**Results for point defects in crystals that contain germanium: maximum gap near the Fermi level and defect formation energy**

For 10 point defects in crystals that contain germanium, the maximum gap near the Fermi level and defect formation energy were calculated with PBEsol, using GPAW 26.7.0. The results are collected in the following table.

```
crystal     crystal structure                                             defect  max. gap near the Fermi level (eV)  defect formation energy (eV)
Si2GeN4                    Pm  Ge-on-Si antisite (site 3 of 4), cell of 28 atoms                                3.60                           2.3
Si7Ge5                   P3m1  Ge-on-Si antisite (site 1 of 7), cell of 36 atoms                                0.26                           0.1
Si2Ge                      Cm  Ge-on-Si antisite (site 2 of 8), cell of 24 atoms                                0.38                           0.0
Ge3Sn3N8                 R-3m                Sn-on-Ge antisite, cell of 28 atoms                                0.87                           0.6
SiGeSn2O8                 I-4  Ge-on-Sn antisite (4-fold site), cell of 24 atoms                                1.27                           1.1
Si2Ge3SnN8               Imm2         Ge vacancy (6-fold site), cell of 27 atoms                                1.64                           7.8
Mg2SiGeO6                  Cm                   F interstitial, cell of 31 atoms                                2.86                           0.6
HfZn2GeO6                  R3         Zn vacancy (site 2 of 2), cell of 39 atoms                                3.24                           5.1
Si3Ge3N8                   Cc  Ge-on-Si antisite (site 1 of 3), cell of 28 atoms                                3.33                           2.3
GeO2                     Pbcn                   H interstitial, cell of 25 atoms                                1.83                           1.3
```

The values of the defect formation energy spanned the range between the Ge-on-Si antisite in Si2Ge, with 0.0 eV, and the Ge vacancy in Si2Ge3SnN8, with 7.8 eV. Crystals with a higher defect formation energy tended to have a larger maximum gap near the Fermi level as well. An exception was found in the Ge vacancy in Si2Ge3SnN8 and the Ge-on-Si antisite in Si2GeN4. Although the defect formation energy was higher for the Ge vacancy in Si2Ge3SnN8 (7.8 eV) than for the Ge-on-Si antisite in Si2GeN4 (2.3 eV), the maximum gap near the Fermi level of the Ge vacancy in Si2Ge3SnN8 was smaller: 1.64 eV against 3.60 eV.

The defect energies referred to neutral defects and to atoms exchanged with the pure elements.